Calculated with LDA+U in SIESTA, the mean nearest-neighbour distance and minimum direct gap of 16 crystals that contain silicon are collected in the table below.

```
crystal           mean nearest-neighbour distance (Å)  minimum direct gap (eV)
HfSiO4 (P6_3mc)                                1.6675                      5.3
TiSiO4 (F-43m)                                 1.6497                      4.5
TiSiO4 (I-4)                                   1.6513                      4.5
TiSiO4 (P6_3mc)                                1.6502                      4.2
SiGeO4 (P6_3mc)                                1.6254                      4.2
TiSiO4 (P2)                                    1.6686                      3.9
Si3SnO8 (Immm)                                 1.7969                      3.5
Li8SiSnO8 (Amm2)                               1.8294                      3.4
SiGeO4 (Cmmm)                                  1.7976                      2.9
SnSiO4 (P6_3mc)                                1.6612                      2.8
Si2CO2 (I-4m2)                                 1.7076                      2.6
TiSiSn2O8 (P-1)                                1.8679                      2.2
SnSiO4 (Cmmm)                                  1.8298                      2.0
WSiO5 (I4mm)                                   1.7091                      1.6
TiSiO4 (Cmmm)                                  1.8146                      1.3
SiGeSn2O8 (Cmm2)                               1.8676                      1.2
```

At 1.8679 Å, the mean nearest-neighbour distance of TiSiSn2O8 is the largest in the set, and at 1.6254 Å, that of SiGeO4 (P6_3mc) is the smallest. Crystals with a larger minimum direct gap mostly have a smaller mean nearest-neighbour distance. Li8SiSnO8 and WSiO5 run against this tendency: Li8SiSnO8 has the larger minimum direct gap (3.4 eV against 1.6 eV), yet its mean nearest-neighbour distance is larger, 1.8294 Å against 1.7091 Å.